### Lattice parameter a and formation energy in crystals of space group Fm-3m that contain sulfur

We calculated the lattice parameter a and formation energy of 13 crystals of space group Fm-3m that contain sulfur. The method was SevenNet-0. The program was SevenNet. The results are collected in the table below.

| crystal | a (Å) | formation energy (eV/atom) |
|---|---|---|
| NaPb2S6I | 9.98 | 0.2505 |
| Ca6Ge2SO | 9.98 | −1.2854 |
| Ca2SbPS6 | 9.71 | −0.6031 |
| K2TaNbS6 | 9.69 | −0.9419 |
| La2ZrCuS6 | 9.59 | −1.2947 |
| La2HfCuS6 | 9.57 | −1.3380 |
| La2ZrFeS6 | 9.38 | −1.3820 |
| La2HfFeS6 | 9.36 | −1.4125 |
| La2TiCuS6 | 9.34 | −1.3197 |
| LaYTi2S6 | 9.20 | −1.4478 |
| La2TiFeS6 | 9.16 | −1.4085 |
| La2VFeS6 | 9.07 | −1.2752 |
| Ca2MgSO6 | 7.47 | −2.1197 |

Now compare the formation energy with the lattice parameter a. Crystals with a higher formation energy mostly have a larger lattice parameter a as well. This is a tendency, not a strict rule. Not every crystal follows this trend. Compare La2VFeS6 with La2ZrFeS6. La2VFeS6 has the higher formation energy of the two, −1.2752 eV/atom against −1.3820 eV/atom. Yet its lattice parameter a is smaller, 9.07 Å against 9.38 Å. The series La2TiCuS6 −1.3197 eV/atom, La2ZrCuS6 −1.2947 eV/atom, La2HfCuS6 −1.3380 eV/atom shows no steady trend. Going down the group, the formation energy changes direction along the way.